Calculations with r2SCAN, run in VASP 6.6.1, gave the density of states near the Fermi level and maximum atomic spin moment of 9 point defects in crystals that contain platinum, which are listed in the table. The geometries came from an earlier relaxation with PBEsol.

| crystal | crystal structure | defect | DOS within 0.4 eV of the Fermi level (states/eV per atom) | max. spin moment of an atom (μB) |
|---|---|---|---|---|
| VPt3 | Cu3Au type | Ti-doped, cell of 32 atoms | 0.80 | 1.7 |
| FeNiPdPt | Pmmm | 25% Ga | 0.59 | 3.4 |
| Fe5CoNi2Pt2 | Pmm2 | 20% Cu | 0.62 | 3.2 |
| MnPtSb | half-Heusler | 25% Zn | 0.19 | 4.2 |
| CoCuPt2 | Pmmm | 25% Pd | 0.60 | 2.2 |
| Nb3Pt | Pm-3n | 25% Fe | 0.83 | 2.5 |
| NiPt | P4/mmm | Au-doped, cell of 32 atoms | 1.00 | 0.9 |
| PtRu | R-3m | Co-doped, +1% biaxial strain in the (0001) plane, cell of 32 atoms | 1.19 | 2.1 |
| Fe2Co2Ni7Pt | Pmm2 | 14.3% Cu | 0.72 | 3.1 |

- The maximum atomic spin moment ranged from 0.9 μB for Au-doped NiPt to 4.2 μB for MnPtSb with 25% Zn, so these two crystals had the smallest and the largest maximum atomic spin moment in the set.
- Across the table, the maximum atomic spin moment was generally smaller for crystals whose density of states near the Fermi level was higher.
- Comparing Fe2Co2Ni7Pt with 14.3% Cu with CoCuPt2 with 25% Pd went against the tendency: the density of states near the Fermi level of Fe2Co2Ni7Pt with 14.3% Cu was higher (0.72 states/eV per atom against 0.60 states/eV per atom), yet its maximum atomic spin moment was larger (3.1 μB against 2.2 μB).